Density and volume per atom in crystals that contain hydrogen

For 10 crystals that contain hydrogen, the table gives the density and volume per atom as calculated with SevenNet-0 in SevenNet. The formula gives the mean atomic mass directly, independent of the calculations.

```
crystal    structure  density (g/cm³)  mean atomic mass (u)  volume per atom (Å³)
Ca3PH3         Pm-3m              1.6                  22.0                 22.76
GaIn3H12        R-3m              2.9                  26.6                 15.23
Ba8P4H2O      I4/mmm              4.5                  82.7                 30.24
CsKHfH6O6         R3              4.1                  30.2                 12.22
NaH        rock salt              1.4                  12.0                 14.02
TiHClO          Pmm2              3.2                  25.1                 13.21
NaZr2HO5          Cm              4.0                  31.8                 13.31
BaSr3HF7        Amm2              4.2                  44.5                 17.68
TaNbH2O6          R3              6.7                  37.2                  9.18
Mg3CdH8         Cmmm              2.6                  16.1                 10.21
```

TaNbH2O6 has the highest density in the table, 6.7 g/cm³, and NaH has the lowest density, 1.4 g/cm³. Crystals with a higher density mostly have a higher mean atomic mass as well. CsKHfH6O6 and NaZr2HO5 break the tendency. The density is higher for CsKHfH6O6 (4.1 g/cm³, against 4.0 g/cm³), while the mean atomic mass is lower for CsKHfH6O6 (30.2 u, against 31.8 u). We see that NaZr2HO5 is less dense than CsKHfH6O6 despite its heavier atoms. Each atom of NaZr2HO5 takes up 13.31 Å³, while each atom of CsKHfH6O6 takes up 12.22 Å³. Because density is mass per atom divided by volume per atom, the larger volume decides the outcome. The 5 crystals that contain oxygen have a mean density of 4.5 g/cm³, while the others average 2.5 g/cm³.